For this table we calculated the band gap and lattice parameter a of 8 crystals of space group Fm-3m, using MS0 as implemented in VASP. Mean atomic masses are taken from the formulas and are not part of the calculated output.

| crystal | band gap (eV) | a (Å) | mean atomic mass (u) |
|---|---|---|---|
| Ba2SiGeO6 | 0.425 | 7.73 | 47.1 |
| TaMo3 | 0.000 | 6.34 | 117.2 |
| VMo3 | 0.000 | 6.21 | 84.7 |
| Ba2ZrPbO6 | 2.527 | 8.50 | 66.9 |
| Sr2SiGeO6 | 1.672 | 7.49 | 37.2 |
| NbMo3 | 0.000 | 6.35 | 95.2 |
| Ca2SiGeO6 | 2.653 | 7.32 | 27.7 |
| TiMo3 | 0.000 | 6.29 | 83.9 |

There is a general trend in the table for the band gap to be larger where the lattice parameter a is larger. An example that goes the other way: the lattice parameter a of Ba2SiGeO6 (7.73 Å) is larger than that of Ca2SiGeO6 (7.32 Å), and still Ba2SiGeO6 has a smaller band gap, 0.425 eV compared with 2.653 eV. The mean lattice parameter a is 6.30 Å for the 4 crystals that contain molybdenum and 7.76 Å for all the others.